For 10 crystals that contain hafnium, the minimum direct gaps were calculated with LDA, using VASP. The results are collected in the table that follows. All structures entered the calculations already relaxed, the relaxation having been done with PBEsol. The mean atomic mass is included for reference. It depends only on the formula and not on any calculation.

| crystal | mean atomic mass (u) | minimum direct gap (eV) |
|---|---|---|
| HfTi3O8 (P2) | 37.5 | 2.7 |
| ZrHfTi2O8 (Amm2) | 41.1 | 2.3 |
| Zr2HfTiO8 (Amm2) | 44.7 | 2.8 |
| Zr2HfSnS2O6 (Fmm2) | 53.3 | 1.9 |
| ZrHfO4 (Pc) | 55.6 | 4.1 |
| Ce3HfO8 (C2/m) | 60.6 | 2.0 |
| Ba3Zr2HfO9 (Cmmm) | 61.1 | 3.4 |
| HfWO5 (Pmn2_1) | 63.2 | 1.0 |
| ZrHfS4 (P-4m2) | 66.3 | 0.7 |
| Cs2HfCl6 (Fm-3m) | 73.0 | 4.0 |

No consistent connection between mean atomic mass and minimum direct gap can be read from these values. The largest minimum direct gap in the table belongs to ZrHfO4 (4.1 eV), the smallest to ZrHfS4 (0.7 eV). A close match in mean atomic mass does not guarantee a close match in minimum direct gap. Ce3HfO8 and Ba3Zr2HfO9 lie at 60.6 u and 61.1 u in the one, yet at 2.0 eV and 3.4 eV in the other.